In UPET 0.3.1, with PET-OMAD-S, the surface energy and mean nearest-neighbour distance were calculated for 9 films with (001) faces, and the table reports the results.

```
crystal      crystal structure    film  surface energy (J/m²)  mean nearest-neighbour distance (Å)
HfGa2(001)            I4_1/amd  18.9 Å                   1.36                                 2.76
NbC(001)             rock salt  11.2 Å                   1.45                                 2.15
YAs(001)             rock salt   8.7 Å                   0.77                                 2.83
PbBi(001)            rock salt  16.0 Å                   0.28                                 3.13
Mg3Ru2(001)             P4_132   5.2 Å                   1.47                                 2.60
IrRu2(001)                C2/m  12.5 Å                   3.28                                 2.60
TaC(001)             rock salt  11.1 Å                   1.65                                 2.15
Ag(001)                    fcc   8.2 Å                   1.15                                 2.84
HfSi(001)                 Pnma   7.9 Å                   2.33                                 2.54
```

Where the mean nearest-neighbour distance is larger, the surface energy is usually lower. An exception is IrRu2(001) against NbC(001): IrRu2(001) has the larger mean nearest-neighbour distance of the two (2.60 Å against 2.15 Å), yet its surface energy of 3.28 J/m² is higher than that of NbC(001) (1.45 J/m²).